## Table of crystals of space group P-6m2 that contain nitrogen with their density and elastic constant C33

Here are 18 crystals of space group P-6m2 that contain nitrogen with their density and elastic constant C33. The values come from PET-MAD-S 1.6 calculations run in UPET. The values for mean atomic mass follow from the formula alone and weren't calculated.

| crystal | density (g/cm³) | mean atomic mass (u) | C33 (GPa) |
|---|---|---|---|
| W4MoN5 | 14.79 | 90 | 608.73 |
| Hf2WMoN4 | 13.55 | 87 | 527.50 |
| W2Mo3N5 | 11.91 | 73 | 567.74 |
| La2SnS2N2 | 5.67 | 70 | 226.17 |
| WMo2N3 | 11.43 | 70 | 568.85 |
| Hf2NbVN4 | 10.96 | 70 | 610.91 |
| La2ZrS2N2 | 5.32 | 66 | 297.49 |
| Zr2WMoN4 | 8.43 | 65 | 449.21 |
| ZrTaNb2N4 | 9.72 | 64 | 550.07 |
| ZrHfNb2N4 | 9.49 | 64 | 550.49 |
| HfMo5N6 | 10.03 | 62 | 512.89 |
| Zr3HfNb4N8 | 8.63 | 58 | 550.68 |
| ScCu2IN2 | 6.28 | 54 | 185.02 |
| ScV2IN2 | 5.94 | 50 | 365.72 |
| Na2IN | 3.10 | 47 | 32.73 |
| Ga2CuGeN4 | 6.32 | 41 | 265.69 |
| Na2BrN | 2.73 | 35 | 47.17 |
| Li2NCl | 2.04 | 16 | 116.79 |

The elastic constant C33 ranges from 32.73 GPa for Na2IN up to 610.91 GPa for Hf2NbVN4. Going up in elastic constant C33, the density mostly goes up as well: a higher elastic constant C33 tends to come with a higher density.

A case that breaks the pattern is Hf2NbVN4. Its elastic constant C33 is higher than that of Hf2WMoN4 (610.91 GPa vs. 527.50 GPa), and still its density is lower, 10.96 g/cm³ against 13.55 g/cm³ for Hf2WMoN4. For the 3 crystals that contain iodine, the mean elastic constant C33 is 194.49 GPa. For all the others it is 430.03 GPa.

These results don't settle whether all of the crystals can be made. Some are known only from calculations.